# Mean nearest-neighbour distance and density for a set of crystals of space group P-6m2 that contain oxygen

The mean nearest-neighbour distance and density in the following table are calculated values. They were obtained with MACE-MPA-0 in MACE for 15 crystals of space group P-6m2 that contain oxygen.

| crystal | mean nearest-neighbour distance (Å) | density (g/cm³) |
|---|---|---|
| KCa4AsO3 | 2.39 | 2.46 |
| Nb4As2O | 2.31 | 7.76 |
| Fe3GeS4O | 2.29 | 3.99 |
| Nb4P2O | 2.27 | 6.97 |
| KZn4SbO3 | 2.15 | 4.68 |
| Nb4N2O | 2.14 | 7.61 |
| LiInO2 | 2.12 | 4.97 |
| CuScO2 | 2.10 | 4.70 |
| CuAgBi2O4 | 2.07 | 7.47 |
| Lu2ScGaO6 | 2.05 | 7.35 |
| Lu2ScAlO6 | 2.01 | 6.98 |
| ZnIn2GeO6 | 1.98 | 6.16 |
| ZnIn2SiO6 | 1.92 | 5.70 |
| ScGaCu2O4 | 1.91 | 5.12 |
| SiCO4 | 1.43 | 2.13 |

The density does not follow the mean nearest-neighbour distance in any clear way here. The highest density in the table belongs to Nb4As2O and the lowest density to SiCO4.